Volume per atom, minimum direct gap and density of crystals that contain gallium

For 8 crystals that contain gallium, the volume per atom, minimum direct gap and density were calculated with SCAN+rVV10 using VASP, and the results are given below. Mean atomic masses were taken from the formulas and did not come from the calculations.

```
crystal            volume per atom (Å³)  mean atomic mass (u)  minimum direct gap (eV)  density (g/cm³)
Al2GaN3 (Imm2)                     10.7                 27.62                    3.806            4.300
Al2GaP3 (Imm2)                     20.3                 36.10                    2.155            2.957
Ga2S3 (I4_1md)                     23.9                 47.13                    3.039            3.268
GaInS3 (Cmc2_1)                    22.2                 56.14                    2.302            4.197
GaAl3As4 (P-43m)                   22.7                 56.29                    1.579            4.122
Al2GaAs3 (Imm2)                    22.7                 58.08                    1.849            4.252
AlGa2InAs4 (Amm2)                  23.9                 72.62                    0.647            5.041
Al2GaSb3 (Imm2)                    29.0                 81.49                    1.148            4.668
```

Of all entries, the volume per atom of Al2GaSb3 was largest (29.0 Å³), and that of Al2GaN3 was smallest (10.7 Å³). Crystals with a larger volume per atom mostly had a higher mean atomic mass as well. Ga2S3 and GaAl3As4 did not follow this tendency. Ga2S3 had the larger volume per atom of the two (23.9 Å³ against 22.7 Å³), but its mean atomic mass of 47.13 u was lower than the 56.29 u of GaAl3As4.